The lattice parameter a, Poisson's ratio and Debye temperature in the following table were computed in UPET 0.3.1 with PET-MAD-S 1.6+D3(BJ), for 8 crystals with the rock-salt structure.

```
crystal  a (Å)  Poisson's ratio  elastic Debye temperature (K)
MgTe      5.90            0.219                            288
CaS       5.67            0.222                            468
SrO       5.14            0.231                            446
SrSe      6.23            0.220                            278
MgS       5.18            0.222                            592
SrTe      6.65            0.240                            216
SrS       6.02            0.229                            345
CaSe      5.90            0.221                            340
```

The lowest Debye temperature belongs to SrTe, at 216 K. The highest belongs to MgS, at 592 K. On the whole, the lattice parameter a tends to be smaller where the Debye temperature is higher. SrS and MgTe go against this. The Debye temperature of SrS is higher (345 K against 288 K), but its lattice parameter a is larger than that of MgTe (6.02 Å against 5.90 Å). For the 3 crystals that contain sulfur, the average Debye temperature is 468 K. For all the others it is 314 K.